We used Quantum ESPRESSO with PBEsol to calculate the entropy at 298 K, Grüneisen parameter, Young's modulus and volume per atom of 9 crystals of three elements. The table shows the values.

```
crystal           entropy at 298 K (J/(K·mol of atoms))  Grüneisen parameter at 300 K  Young's modulus (GPa)  volume per atom (Å³)
V2MoB6 (R-3m)                                     12.38                           1.8                  536.1                   8.0
LiNbO3 (R-3)                                      18.63                           1.7                  103.3                  11.0
ScInN2 (P4/mmm)                                   20.63                           2.0                  300.9                  11.9
SrCaO2 (P4/mmm)                                   25.17                           1.9                  166.2                  15.3
NaAlSi (P4/nmm)                                   28.31                           1.3                   51.8                  20.5
ReTeS (F-43m)                                     29.48                           0.9                  115.3                  21.1
Sr3SnO (Pm-3m)                                    39.01                           1.5                   92.8                  26.4
PbIF (P4/nmm)                                     46.19                           0.7                   30.2                  26.2
CsRb3Br4 (Pm-3m)                                  55.76                           1.7                   16.8                  41.9
```

Crystals with a higher entropy at 298 K mostly have a larger volume per atom as well. For PbIF and Sr3SnO the order is not as expected. PbIF has a higher entropy at 298 K (46.19 J/(K·mol of atoms) against 39.01 J/(K·mol of atoms)) and a smaller volume per atom (26.2 Å³ against 26.4 Å³). At 55.76 J/(K·mol of atoms), the entropy at 298 K of CsRb3Br4 is the highest in the set. The entropy at 298 K of V2MoB6 is the lowest, at 12.38 J/(K·mol of atoms).